## Values of elastic constant C33, longitudinal speed of sound and minimum optical phonon frequency across crystals that contain aluminium

We report the calculated elastic constant C33, longitudinal speed of sound and minimum optical phonon frequency of 16 crystals that contain aluminium. All values come from MACE-MPA-0 runs in MACE 0.3.16.

```
crystal      structure  C33 (GPa)  longitudinal speed of sound (km/s)  min. optical phonon at Γ (cm⁻¹)
Ti4AlAsC2        P-6m2        211                                 7.5                           103.41
Al5GaP3N3         P3m1        236                                 7.8                            65.62
Al4NiRu           R-3m        189                                 6.0                            86.00
Al3Ga5As4P4        R3m        147                                 5.8                            34.07
AlIn5As2P4        P3m1        118                                 4.7                            31.63
AlSb          wurtzite         91                                 4.5                            52.93
ThAl2           P6/mmm         87                                 5.0                           142.64
Al6Ni5Rh        P4/mmm        236                                 6.7                            72.59
Mn3Al5Ag2       P4/mmm        126                                 5.4                            41.66
NbAlWC          P6_3mc        254                                 5.7                            62.65
ScAl2InN4          I-4        192                                 7.5                           172.57
Al2In4Sb3P3       P3m1         93                                 4.3                            25.86
ZrAl2PbO6       P4/mmm        271                                 6.7                          -225.96
AlInBiAs          P3m1         77                                 3.1                            39.20
AlGa3Ag4O8       P-3m1        425                                 5.7                            27.01
Al2CoNi3          P4mm        164                                 5.8                           121.77
```

The elastic constant C33 spans from 77 GPa for AlInBiAs to 425 GPa for AlGa3Ag4O8. A higher longitudinal speed of sound mostly goes with a higher elastic constant C33. ScAl2InN4 departs from this trend: its longitudinal speed of sound of 7.5 km/s exceeds the 5.7 km/s of AlGa3Ag4O8, yet its elastic constant C33 of 192 GPa is lower than the 425 GPa of AlGa3Ag4O8. Where the tabulated phonon frequency is negative, it stands for an imaginary frequency. This signals that the structure cannot remain stable in this form.